We calculated the formation energy, density and volume per atom of 12 crystals that contain molybdenum with SCAN. The runs were done in VASP 6.6.1. The table shows the results.

| crystal | structure | formation energy (eV/atom) | density (g/cm³) | volume per atom (Å³) |
|---|---|---|---|---|
| Ti2MoN3 | P-3m1 | −1.39 | 6.702 | 9.651 |
| CsVMo2O8 | P-3m1 | −2.37 | 3.751 | 18.583 |
| TaMoN2 | P-6m2 | −0.80 | 12.180 | 10.392 |
| Ba2WMoO8 | I-4 | −2.85 | 5.671 | 16.651 |
| Rh2WMo | P4/mmm | −0.20 | 14.107 | 14.290 |
| CsFeMo2O8 | P-3m1 | −2.14 | 3.774 | 18.650 |
| W3Mo2N5 | P-6m2 | −0.23 | 13.335 | 10.129 |
| HfMoN2 | P-6m2 | −1.00 | 11.813 | 10.629 |
| WMo3 | P2/m | −0.01 | 12.545 | 15.608 |
| WMo | CsCl type | −0.02 | 14.918 | 15.572 |
| AgMo | Cmmm | 0.55 | 10.570 | 16.010 |
| WMo | Cmmm | −0.01 | 14.852 | 15.641 |

The largest value of the density is 14.918 g/cm³, for WMo (CsCl type). The smallest is 3.751 g/cm³, for CsVMo2O8. The formation energy and the density tend to rise together. A higher formation energy mostly goes with a higher density.

The tendency does not hold for AgMo and Rh2WMo. The formation energy of AgMo is higher (0.55 eV/atom, against −0.20 eV/atom for Rh2WMo). Its density is lower (10.570 g/cm³, against 14.107 g/cm³). The 3 crystals that contain oxygen have a mean density of 4.399 g/cm³. The others have a mean of 12.336 g/cm³.